Calculated with PBEsol in Quantum ESPRESSO 7.5, the surface energy and electron affinity of 12 films with (11-20) faces are set out below.

| crystal | crystal structure | film | surface energy (J/m²) | electron affinity (eV) |
|---|---|---|---|---|
| LiGaS2(11-20) | P3m1 | 15.2 Å | 0.253 | 4.4 |
| Zn2TeSe(11-20) | R3m | 8.3 Å | 0.315 | 3.7 |
| NbSi2C3(11-20) | P3m1 | 6.3 Å | 2.161 | 4.2 |
| ScAlInN3(11-20) | P3m1 | 9.4 Å | 2.162 | 3.8 |
| GeSnPbC(11-20) | P3m1 | 8.1 Å | 0.511 | 4.1 |
| Al5Sb4As(11-20) | R3m | 8.6 Å | 0.613 | 4.3 |
| BeSiP2(11-20) | R3m | 9.0 Å | 1.074 | 5.3 |
| In5Sb3AsP(11-20) | R3m | 6.7 Å | 0.477 | 4.5 |
| In2SbAs(11-20) | P3m1 | 6.7 Å | 0.425 | 4.3 |
| Al2O3(11-20) | R-3 | 9.6 Å | 1.859 | 3.6 |
| ZnHgSe2(11-20) | P3m1 | 4.1 Å | 0.188 | 3.8 |
| BaLiBi(11-20) | P-6m2 | 12.1 Å | 0.657 | 2.9 |

The electron affinity ranges from 2.9 eV for BaLiBi(11-20) to 5.3 eV for BeSiP2(11-20). Judged from this table, surface energy and electron affinity are not related in any obvious manner.